# Crystals of space group Pmmm: calculated formation energy, volume per atom and density

The table gives the formation energy, volume per atom and density calculated for 11 crystals of space group Pmmm. The calculations were performed with VASP at the PBEsol level. The mean atomic mass in the table is not a result of the calculations but follows directly from the chemical formula.

```
crystal	formation energy (eV/atom)	volume per atom (Å³)	density (g/cm³)	mean atomic mass (u)
YIn3N4	-0.3644	13.03	7.80	61
Ba2LaAu3O7	-1.5880	16.01	8.91	86
MnFe2Ni3	-0.0063	10.72	8.85	57
CaLaSn5Pb	-0.5361	26.61	7.64	122
ZrHf2TaSi4	-0.4873	16.75	9.19	93
Zr2Al12WMo	-0.3466	15.93	5.12	49
Au3Pd3Ir4	0.2874	15.02	18.56	168
WSiO4	-2.2205	9.66	7.90	46
Li7InO4	-1.4518	11.13	2.83	19
TaNbO4	-2.6701	11.67	8.01	56
Zn4Cu2AuPt	-0.2348	13.58	11.94	98
```

The density ranges from 2.83 g/cm³ for Li7InO4 to 18.56 g/cm³ for Au3Pd3Ir4. On the whole, crystals with a higher density are found to have a higher mean atomic mass. Contrary to this tendency, MnFe2Ni3 has a higher density than CaLaSn5Pb (8.85 g/cm³ against 7.64 g/cm³), while its mean atomic mass is lower (57 u against 122 u). The lower density of CaLaSn5Pb compared with MnFe2Ni3 arises entirely from the larger volume per atom of CaLaSn5Pb, 26.61 Å³ against 10.72 Å³. The heavier atoms of CaLaSn5Pb are outweighed by this difference in volume, as the density equals the mean atomic mass over the volume per atom. The 3 crystals that contain gold have a mean density of 13.14 g/cm³, compared with 7.17 g/cm³ for the others. These calculations do not reveal whether each of the crystals can be produced. Several of them have so far been described only on paper.